Calculated mean nearest-neighbour distance and elastic constant C11 of crystals of the CsCl type

Calculated values of mean nearest-neighbour distance and elastic constant C11 for 9 crystals of the CsCl type are collected in the table. The calculations used r2SCAN in GPAW.

```
crystal  mean nearest-neighbour distance (Å)  C11 (GPa)
NaHg                                   3.194      23.14
YIn                                    3.245      71.02
MgAg                                   2.865      88.52
CdAg                                   2.895      92.14
MgAu                                   2.839     112.82
ScAg                                   2.959     120.61
ScCu                                   2.807     140.48
TiZn                                   2.705     151.12
ScRu                                   2.769     256.57
```

YIn shows the largest mean nearest-neighbour distance here (3.245 Å), TiZn the smallest (2.705 Å). Crystals with a higher elastic constant C11 mostly have a smaller mean nearest-neighbour distance, though not without exceptions. Compare ScAg with MgAg: ScAg has the higher elastic constant C11, 120.61 GPa against 88.52 GPa, and still its mean nearest-neighbour distance (2.959 Å) is larger than that of MgAg (2.865 Å).